The table summarizes SCAN results from GPAW 26.7.0 for the band gaps of 6 crystals of space group P-3m1 that contain tellurium. The geometries were taken from an earlier relaxation carried out with rev-vdW-DF2. Only the mean atomic mass is not computed here. It is fixed by the formula of each crystal.

| crystal | mean atomic mass (u) | band gap (eV) |
|---|---|---|
| Y2Ge2Te5 | 107 | 1.0 |
| Ga2Ge2Te5 | 103 | 0.0 |
| Al2Ge2Te5 | 93 | 0.0 |
| Ge2Sb2Te5 | 114 | 0.2 |
| GeBi4Te7 | 150 | 0.4 |
| Ga4GeTe7 | 104 | 0.0 |

Looking down the table, the crystals with a higher mean atomic mass mostly show a larger band gap as well. Still, there are departures from the trend, such as Ge2Sb2Te5 and Y2Ge2Te5. Here Ge2Sb2Te5 has the higher mean atomic mass, at 114 u against 107 u, while its band gap is smaller, at 0.2 eV against 1.0 eV.